### Crystals of space group R3m: elastic constant C13 and elastic constant C11

The elastic constant C13 and elastic constant C11 in the following table were computed in MACE with MACE-MPA-0, for 17 crystals of space group R3m.

\begin{tabular}{lrr}
\hline
crystal & C13 (GPa) & C11 (GPa) \\
\hline
Al2CO & 70 & 321.46 \\
HfTaSiC & 111 & 290.32 \\
TaWSiC & 129 & 264.21 \\
SrNb3O6 & 84 & 248.11 \\
NiAg2Ru & 73 & 240.15 \\
MnCdO2 & 68 & 130.38 \\
Al4In3As3P4 & 44 & 128.29 \\
Al5SbAs4 & 47 & 123.23 \\
Ge4Sn & 38 & 104.80 \\
Al7GaAg4 & 52 & 102.48 \\
Al2Ga3Sb3As2 & 30 & 94.21 \\
AlGaIn3As5 & 32 & 92.81 \\
In2SbP & 31 & 80.55 \\
InCdSbS & 27 & 66.42 \\
ZnRuAs2 & 66 & 65.40 \\
Mg4SiPb & 25 & 58.76 \\
Rb4ZnAsP & 8 & 23.30 \\
\hline
\end{tabular}

As a rule, a higher elastic constant C13 goes with a higher elastic constant C11 in this table, with some exceptions. This does not hold for ZnRuAs2 and Ge4Sn. Although ZnRuAs2 has a higher elastic constant C13, 66 GPa against 38 GPa, its elastic constant C11 of 65.40 GPa is lower than the 104.80 GPa of Ge4Sn.